Calculated elastic constant C33, lattice parameter a, bulk modulus and shear modulus for crystals of space group R3m

For each of 10 crystals of space group R3m, the table gives the elastic constant C33, lattice parameter a, bulk modulus and shear modulus as calculated with Tersoff in LAMMPS 22 Jul 2025.

```
crystal  C33 (GPa)  a (Å)  bulk modulus (GPa)  shear modulus (GPa)
SiGe9          167  3.984               77.80                57.81
Si3Ge7         173  3.951               81.88                56.82
Si5Ge9         174  3.941               83.12                56.85
Si9Ge5         180  3.897               89.45                55.05
Si7Ge3         181  3.888               90.65                53.84
Si11Ge3        183  3.875               92.64                53.19
Si9Ge          187  3.857               95.40                52.66
Si13Ge         188  3.852               96.08                52.38
Si9C           226  3.684              141.33                53.18
SiC            544  3.055              224.27               182.05
```

The order by elastic constant C33 and the order by bulk modulus are identical. SiC has the highest elastic constant C33 (544 GPa), while SiGe9 has the lowest elastic constant C33 (167 GPa).